This table covers 8 crystals of three elements. Their density and mean nearest-neighbour distance were calculated in VASP 6.6.1 at the r2SCAN level. The mean atomic mass column is taken from the formulas rather than computed.

```
crystal	structure	density (g/cm³)	mean nearest-neighbour distance (Å)	mean atomic mass (u)
LiAuSn	P6_3/mmc	9.227	2.82	107.5
Pd5RuGe3	Amm2	10.426	2.48	94.6
Nb2Ni5Pd5	Pmmm	10.371	2.62	84.3
ZrTa3Si8	Amm2	7.756	2.52	71.6
ZrW3O8	P1	10.031	2.03	64.2
CuAgO	P4_322	6.739	1.91	62.5
Nb4C3N	P-6m2	7.692	2.26	52.7
KClO3	Pnma	2.413	1.75	24.5
```

Of all entries, LiAuSn has the largest mean nearest-neighbour distance, at 2.82 Å, and KClO3 the smallest, at 1.75 Å. As the mean nearest-neighbour distance rises, the mean atomic mass mostly rises too, though not in every case. Compare Nb2Ni5Pd5 and Pd5RuGe3: Nb2Ni5Pd5 has the larger mean nearest-neighbour distance, 2.62 Å against 2.48 Å, yet its mean atomic mass of 84.3 u is lower than the 94.6 u found for Pd5RuGe3.